## Calculated mean nearest-neighbour distance and surface energy of films with (110) faces

This entry collects the mean nearest-neighbour distance and surface energy of 16 films with (110) faces. The values are results of PET-OMAD-S calculations performed with UPET.

\begin{tabular}{lrrrr}
\hline
crystal & crystal structure & film & mean nearest-neighbour distance (Å) & surface energy (J/m²) \\
\hline
AlSb(110) & zinc blende & 6.5 Å & 2.6560 & 0.6 \\
CdCN2(110) & I-42d & 6.9 Å & 1.4478 & 0.3 \\
MgCdO2(110) & P4/mmm & 9.2 Å & 2.1774 & 0.6 \\
SrMgSe2(110) & P4/mmm & 5.9 Å & 2.7572 & 0.3 \\
AlAs(110) & zinc blende & 4.0 Å & 2.4056 & 0.7 \\
CdSiP2(110) & I-42d & 10.0 Å & 2.2952 & 0.8 \\
ZrTi2N2O(110) & I4mm & 8.7 Å & 2.0939 & 1.0 \\
ZnS(110) & zinc blende & 9.5 Å & 2.2778 & 0.5 \\
RbNaTiF6(110) & F-43m & 12.0 Å & 2.0194 & 0.3 \\
Mg2C(110) & antifluorite & 3.8 Å & 2.2120 & 1.2 \\
CsI(110) & CsCl type & 9.6 Å & 3.8582 & 0.1 \\
LaHg(110) & CsCl type & 13.8 Å & 3.2849 & 0.6 \\
Al4Pt(110) & I4/m & 13.1 Å & 2.5624 & 0.8 \\
TiNbSi4(110) & F222 & 6.3 Å & 2.4645 & 2.5 \\
Na3Sb(110) & Fm-3m & 10.7 Å & 3.1077 & 0.4 \\
Ti2AlMo(110) & Heusler & 6.7 Å & 2.6665 & 2.1 \\
\hline
\end{tabular}

The values of the mean nearest-neighbour distance and those of the surface energy vary independently of one another, as far as this table shows. AlSb(110) and Ti2AlMo(110) have nearly the same mean nearest-neighbour distance (2.6560 Å and 2.6665 Å) but clearly different values of surface energy (0.6 J/m² and 2.1 J/m²). The values of mean nearest-neighbour distance lie between 1.4478 Å, found for CdCN2(110), and 3.8582 Å, found for CsI(110).